The table lists the longitudinal speed of sound, Poisson's ratio and shear modulus of 19 crystals of four elements, all calculated with PBEsol in VASP.

```
crystal,longitudinal speed of sound (km/s),Poisson's ratio,shear modulus (GPa)
ZrHfTi2N4 (Pmmm),7.94,0.2382,179.2
YScInN3 (C2/m),7.18,0.2483,109.0
Li4Mg4AsP3 (P-43m),7.02,0.1937,41.8
Ba2ScNbO6 (Fm-3m),6.89,0.2450,98.6
Nb4Al2CN (P-3m1),6.84,0.2666,99.5
Sr2HfSnO6 (P4/m),6.41,0.2501,96.4
NbAlRhRu (P4mm),6.14,0.3207,93.3
Al2Ga2P3Cl3 (C2),5.58,0.2936,29.8
LuTa2InO8 (P2),5.30,0.3258,63.8
Ti4Pt4Sn3Pb (P-43m),4.55,0.3294,57.0
KLaC2O6 (Cm),4.14,0.2721,19.9
LuYPt2Sb2 (P-4m2),4.12,0.2948,53.9
In2AgAsSe2 (I-4m2),3.68,0.3557,17.3
ZnCdTeSe (Pmm2),3.66,0.3346,19.0
Cd4TeSe2S (P-42m),3.60,0.3649,15.2
Ga4As2BrCl (Pm),3.12,0.3433,9.7
GaInCdTe4 (P222),2.96,0.2931,14.8
InTlTeS4 (I-4),2.58,0.2277,12.4
KLiHgTe2 (I-4m2),2.43,0.3338,8.2
```

In general, the longitudinal speed of sound is higher where the shear modulus is higher, though not in every case. NbAlRhRu and Li4Mg4AsP3 go against the tendency. With 93.3 GPa against 41.8 GPa, the shear modulus of NbAlRhRu is higher, while its longitudinal speed of sound, 6.14 km/s, is lower than that of Li4Mg4AsP3, 7.02 km/s. Averaged over the 3 crystals that contain nitrogen, the longitudinal speed of sound is 7.32 km/s. For the remaining crystals it is 4.51 km/s.